**Crystals of space group P-3m1 that contain sulfur: density, shear modulus, minimum direct gap and elastic constant C11**

We consider here 13 crystals of space group P-3m1 that contain sulfur, whose density, shear modulus, minimum direct gap and elastic constant C11 were computed with PBEsol in GPAW 26.7.0 and are listed in the table that follows.

```
crystal    density (g/cm³)  shear modulus (GPa)  minimum direct gap (eV)  C11 (GPa)
Ca2MgS3               2.68                42.48                    3.222     119.16
BaLi2S2               3.21                27.01                    2.931      68.87
BaNa2S2               3.10                21.46                    2.909      64.74
K2BaS2                2.93                14.00                    2.808      49.30
Ba2SnS3               4.62                25.69                    1.552      81.97
KIrS2                 6.17                41.66                    1.357     165.59
Mg2SnS3               3.72                40.01                    1.335     116.91
LiIrS2                6.99                45.23                    1.210     204.54
NaIrS2                6.52                40.49                    1.191     178.85
LiSbS2                3.99                26.00                    1.070      99.96
BaAg2S2               6.02                18.39                    0.790     100.39
CaAg2S2               5.35                30.08                    0.753     113.91
CdPb2Te2S             7.95                21.39                    0.598      83.86
```

No crystal in the table exceeds LiIrS2 in elastic constant C11 (204.54 GPa), and none falls below K2BaS2 (49.30 GPa). On the whole, crystals with a higher elastic constant C11 also have a higher shear modulus, though the tendency is not without exceptions. Compare BaAg2S2 with BaLi2S2: the elastic constant C11 is higher for BaAg2S2 (100.39 GPa, against 68.87 GPa), whereas the shear modulus is lower (18.39 GPa, against 27.01 GPa). A similar departure is seen for NaIrS2 relative to Ca2MgS3: with an elastic constant C11 of 178.85 GPa against 119.16 GPa, NaIrS2 has the higher value, and yet its shear modulus is lower, 40.49 GPa compared with 42.48 GPa for Ca2MgS3.